## Calculated density and mean nearest-neighbour distance for crystals of space group P3m1

For 12 crystals of space group P3m1, the table gives the density and mean nearest-neighbour distance calculated with PET-MAD-S 1.6 in UPET. Unlike the other columns, the mean atomic mass comes directly from the formula. These results do not establish that all of the crystals can be made, and some exist only on paper.

\begin{tabular}{lrrr}
\hline
crystal & density (g/cm³) & mean nearest-neighbour distance (Å) & mean atomic mass (u) \\
\hline
Ta2Nb2CN3 & 11.29 & 2.222 & 75.2 \\
InCuAg2 & 9.23 & 2.790 & 98.5 \\
TaNbMoP3 & 8.35 & 2.500 & 77.1 \\
GaIn3N4 & 6.73 & 2.074 & 58.8 \\
Ge11Sn5 & 5.38 & 2.535 & 87.0 \\
Cd3PbSeS3 & 5.25 & 2.598 & 89.9 \\
Cd6SeS5 & 4.88 & 2.554 & 76.1 \\
TiNbAl2 & 4.78 & 2.822 & 48.7 \\
Al5Ga3N8 & 4.39 & 1.903 & 28.5 \\
Ga6AsP5 & 4.35 & 2.364 & 54.0 \\
ZnAg2GeH8 & 3.67 & 1.634 & 30.2 \\
Si6GeC & 2.94 & 2.191 & 31.6 \\
\hline
\end{tabular}

Mean atomic mass and density tend to rise together here: a higher density mostly comes with a higher mean atomic mass. Compared with Cd3PbSeS3, Ta2Nb2CN3 has the higher density (11.29 g/cm³ against 5.25 g/cm³), yet its mean atomic mass, at 75.2 u against 89.9 u, is lower. More room per atom explains why Cd3PbSeS3 is less dense than Ta2Nb2CN3 even with heavier atoms. Its volume per atom is 28.4 Å³, compared with 11.1 Å³ for Ta2Nb2CN3, and density is mean atomic mass divided by volume per atom. Density ranges from 2.94 g/cm³ for Si6GeC to 11.29 g/cm³ for Ta2Nb2CN3. Density averages 8.14 g/cm³ among the 3 crystals that contain niobium and 5.20 g/cm³ among the others.